# Calculated elastic constant C33, bulk modulus and mean nearest-neighbour distance for crystals that contain copper

Each row is one of 17 crystals that contain copper. The columns give elastic constant C33, bulk modulus and mean nearest-neighbour distance. Every value was calculated with PET-OMat-S, using UPET.

| crystal | structure | C33 (GPa) | bulk modulus (GPa) | mean nearest-neighbour distance (Å) |
|---|---|---|---|---|
| NiCuRu2 | R-3m | 368 | 218.6 | 2.583 |
| V2CuAuSe4 | P-6m2 | 284 | 66.8 | 2.413 |
| Al2Ni2Cu3 | R3m | 267 | 134.2 | 2.489 |
| CoCu3 | P6_3/mmc | 266 | 153.3 | 2.530 |
| AlCoCu2 | P3m1 | 250 | 135.0 | 2.502 |
| Co2Ni3Cu3 | P-4m2 | 240 | 178.8 | 2.493 |
| Co5NiCu2 | P4/mmm | 224 | 173.6 | 2.473 |
| Ti2Al2Ni2CuRu | P4mm | 197 | 155.7 | 2.575 |
| PrCu3C2 | P6/mmm | 183 | 144.5 | 2.305 |
| AlCu7Ag8 | P3m1 | 172 | 104.4 | 2.674 |
| Cu2AgN | P4/mmm | 169 | 96.1 | 1.969 |
| Ca3FeCu2O6 | P4/mmm | 165 | 111.2 | 2.089 |
| Al4CuPd | P4/mmm | 164 | 98.8 | 2.536 |
| CuAuSb2 | P-3m1 | 126 | 77.3 | 2.739 |
| LaCu4Pd | R3m | 110 | 96.2 | 2.649 |
| BaGa4Cu3 | P4/mmm | 84 | 56.0 | 2.665 |
| BaNiCu2 | R3m | 80 | 54.5 | 2.597 |

NiCuRu2 has the highest bulk modulus in the table: 218.6 GPa. BaNiCu2 has the lowest: 54.5 GPa. The trend is positive. A higher elastic constant C33 usually comes with a higher bulk modulus. V2CuAuSe4 and PrCu3C2 form an exception. V2CuAuSe4 has a higher elastic constant C33 (284 GPa against 183 GPa). Its bulk modulus is lower all the same (66.8 GPa against 144.5 GPa). A mean bulk modulus of 160.2 GPa holds for the 4 crystals that contain cobalt. The remaining ones average 108.8 GPa.